The mean nearest-neighbour distance, minimum optical phonon frequency and maximum zone-centre phonon frequency without LO shift of crystals of space group Amm2

This table covers 13 crystals of space group Amm2. For each, the mean nearest-neighbour distance, minimum optical phonon frequency and maximum zone-centre phonon frequency without LO shift were computed with r2SCAN. The unnamed code was used.

\begin{tabular}{lrrr}
\hline
crystal & mean nearest-neighbour distance (Å) & min. optical phonon at Γ (cm⁻¹) & max. phonon at Γ, no LO shift (cm⁻¹) \\
\hline
CsSN & 2.0849 & 95 & 1072.6 \\
HfTiPb2O6 & 2.0340 & -51 & 802.5 \\
ZrGePb2O6 & 1.9746 & 48 & 751.7 \\
ScTaPb2O6 & 2.0378 & 46 & 749.9 \\
KLaTi2O6 & 2.0821 & 33 & 745.0 \\
ZrTi3N2 & 2.1077 & 75 & 604.1 \\
RbTaO3 & 2.1139 & 41 & 541.4 \\
Al3InSb4 & 2.6910 & 40 & 326.5 \\
AlGa2InSb4 & 2.6825 & 37 & 312.9 \\
In4SbAsP2 & 2.6143 & 38 & 300.2 \\
Ga4Sb3As & 2.5615 & 46 & 233.3 \\
Ga3InSb4 & 2.6790 & 37 & 212.2 \\
In4Sb3As & 2.7475 & 33 & 193.9 \\
\hline
\end{tabular}

At the top of the range in mean nearest-neighbour distance stands In4Sb3As, with 2.7475 Å. At the bottom stands ZrGePb2O6, with 1.9746 Å. On the whole, the maximum zone-centre phonon frequency without LO shift is lower in crystals whose mean nearest-neighbour distance is larger. The trend is not without exceptions. Al3InSb4 is an exception. Its mean nearest-neighbour distance is larger than that of Ga4Sb3As (2.6910 Å against 2.5615 Å). Yet its maximum zone-centre phonon frequency without LO shift, 326.5 cm⁻¹, is higher than that of Ga4Sb3As, 233.3 cm⁻¹. A close pair in mean nearest-neighbour distance is formed by CsSN and RbTaO3, with 2.0849 Å and 2.1139 Å. In maximum zone-centre phonon frequency without LO shift they are clearly apart: 1072.6 cm⁻¹ and 541.4 cm⁻¹.

In the table, imaginary phonon frequencies are given as negative numbers. A negative entry indicates that the structure is not stable in this form.